Band gap and effective electron mass of crystals that contain sulfur

GPAW 26.7.0 was used with r2SCAN to calculate band gap and effective electron mass. The calculations cover 9 crystals that contain sulfur. The table below gives the results.

```
crystal    structure  band gap (eV)  electron mass (mₑ)
Ge2Se3S           C2          2.085                 0.8
Mg2ZnCdS4         Cm          2.642                 0.2
MgZn3Se3S         Pm          2.180                 0.2
Li2S           Pn-3m          3.358                 0.4
Cd4TeSe2S      P-42m          0.936                 0.1
Na3BSeS2        C2/c          2.782                 1.3
Li3NbS4        P-43m          3.130                 1.9
Pb4TeSe2S     I4/mmm          0.420                 0.1
ZnAg2SiS4      I-42m          1.628                 0.2
```

- For Li2S, the band gap is 3.358 eV. No other crystal in the table reaches this value. At the other end, Pb4TeSe2S has the smallest band gap, 0.420 eV.
- Sorting by effective electron mass gives a rough picture of the band gap. Crystals with a larger effective electron mass mostly also have a larger band gap.
- Ge2Se3S and Mg2ZnCdS4 are an example of an exception. Although the effective electron mass of Ge2Se3S is larger, at 0.8 mₑ against 0.2 mₑ, its band gap is smaller, at 2.085 eV against 2.642 eV.